The numbers below are calculated, not measured: maximum atomic spin moment, gap between filled and empty levels and distance to the site's neighbours for 8 point defects in crystals that contain tellurium, obtained with r2SCAN in the unnamed code.

| crystal | crystal structure | defect | max. spin moment of an atom (μB) | gap between filled and empty levels (eV) | mean distance to neighbours (Å) |
|---|---|---|---|---|---|
| Cs2MnTe2 | C2/c | K-doped, cell of 30 atoms | 4.35 | 2.57 | 3.95 |
| Pb6Te2Se3S | P3m1 | In-doped, cell of 36 atoms | 0.22 | 0.00 | 3.01 |
| ZnAg2SiTe4 | I-4 | I-doped, cell of 40 atoms | 0.29 | 0.40 | 2.92 |
| CdTe | P3_121 | V-doped, cell of 24 atoms | 2.76 | 0.79 | 2.90 |
| ZnTe | wurtzite | Hf-doped, cell of 36 atoms | 1.02 | 0.13 | 2.80 |
| PbTe | rock salt | 6.25% Re | 0.88 | 0.03 | 2.80 |
| CdCu2SiTe4 | I-42m | Br-doped, cell of 32 atoms | 0.30 | 0.34 | 2.76 |
| MgTe | wurtzite | Co-doped, cell of 48 atoms | 2.46 | 1.80 | 2.64 |

Maximum atomic spin moment and gap between filled and empty levels broadly move in the same direction in this set: a larger maximum atomic spin moment tends to come with a larger gap between filled and empty levels. Compare Hf-doped ZnTe with I-doped ZnAg2SiTe4. Although Hf-doped ZnTe has the larger maximum atomic spin moment, 1.02 μB against 0.29 μB, its gap between filled and empty levels of 0.13 eV is smaller than that of I-doped ZnAg2SiTe4, 0.40 eV. The gap between filled and empty levels ranges from 0.00 eV for In-doped Pb6Te2Se3S up to 2.57 eV for K-doped Cs2MnTe2.